# Volume per atom and density of crystals of space group P3m1

The table below lists 9 crystals of space group P3m1 with their volume per atom and density, all of them calculated with MACE-MPA-0 in MACE 0.3.16.

| crystal | volume per atom (Å³) | density (g/cm³) |
|---|---|---|
| SrAlCdSi2 | 24.44 | 3.847 |
| Si2Sn | 25.14 | 3.851 |
| AlInBAs3 | 22.32 | 4.680 |
| AlGaIn4As6 | 27.64 | 5.035 |
| TiAl2Ag | 16.70 | 5.212 |
| Ga3As2N | 19.55 | 5.282 |
| Al3NiPt | 15.11 | 7.357 |
| Co2Pt3Ru2Si2Ge2 | 14.89 | 11.216 |
| CrW3MoN5 | 9.66 | 13.227 |

CrW3MoN5 comes out with the highest density in the table, 13.227 g/cm³, while SrAlCdSi2 has the lowest, 3.847 g/cm³. Looking across the table, a larger volume per atom tends to come with a lower density. The tendency does not hold for every pair. AlGaIn4As6 has the larger volume per atom (27.64 Å³ against 24.44 Å³ for SrAlCdSi2), yet its density of 5.035 g/cm³ is higher than that of SrAlCdSi2, at 3.847 g/cm³. Although each atom in AlGaIn4As6 takes up more room than in SrAlCdSi2, the mean atomic mass of AlGaIn4As6 is 84 u against 57 u, and that heavier mass is what makes AlGaIn4As6 the denser crystal. For Al3NiPt and Co2Pt3Ru2Si2Ge2 the volume per atom barely differs (15.11 Å³, 14.89 Å³), whereas the density clearly does (7.357 g/cm³, 11.216 g/cm³). The mean density is 5.226 g/cm³ for the 5 crystals that contain aluminium and 8.394 g/cm³ for all the rest.